Below are 11 crystals of space group P-31m. The lattice parameter a and band gap shown for them are rev-vdW-DF2 results from CP2K 2026.2. The mean atomic mass needs no calculation of this kind. You can read it off the formula.

```
crystal  mean atomic mass (u)  a (Å)  band gap (eV)
Pt2SnS6                  77.9   6.25          0.945
ScI3                    106.4   7.17          1.950
BiI3                    147.4   7.61          2.129
AsI3                    113.9   7.15          1.781
PbSb2O6                  60.7   5.46          1.518
AlGeTe3                  96.5   7.03          0.829
CaSb2O6                  42.2   5.39          2.122
SbI3                    125.6   7.48          1.757
Li2HfF6                  34.0   4.99          7.805
AlPbTe3                 123.4   7.53          0.000
YI3                     117.4   7.48          2.609
```

The mean atomic mass and the lattice parameter a tend to move together. A higher mean atomic mass usually comes with a larger lattice parameter a. There can be exceptions. AsI3 and ScI3 break the pattern. The mean atomic mass of AsI3 is higher: 113.9 u against 106.4 u. But its lattice parameter a is smaller: 7.15 Å against 7.17 Å. BiI3 has the largest lattice parameter a here, 7.61 Å. Li2HfF6 has the smallest, 4.99 Å. Take the 5 crystals that contain iodine as one group. Their lattice parameter a averages 7.38 Å. Everything else averages 6.11 Å.